## Comparison of crystals of space group I-4m2 that contain oxygen by lattice parameter a and density

The 6 crystals of space group I-4m2 that contain oxygen in the table were treated with PBEsol+U in SIESTA, and their lattice parameter a and density are given as calculated. Unlike the other columns, the mean atomic mass comes from the formula, not from the calculations.

| crystal | mean atomic mass (u) | a (Å) | density (g/cm³) |
|---|---|---|---|
| ZrGeO4 | 38.0 | 3.8401 | 4.96 |
| ZrTiO4 | 33.8 | 3.9116 | 4.34 |
| LiLaV2O7 | 32.7 | 3.6947 | 4.63 |
| ZrHfO4 | 55.6 | 3.9906 | 6.56 |
| BaSrCu4O4 | 54.3 | 5.5563 | 5.87 |
| HfTiO4 | 48.4 | 3.9047 | 6.31 |

Crystals with a higher mean atomic mass tend to have a larger lattice parameter a as well. Compared with ZrTiO4, ZrGeO4 has a higher mean atomic mass (38.0 u against 33.8 u) but a smaller lattice parameter a (3.8401 Å against 3.9116 Å), contrary to the trend. The lattice parameter a ranges from 3.6947 Å for LiLaV2O7 to 5.5563 Å for BaSrCu4O4.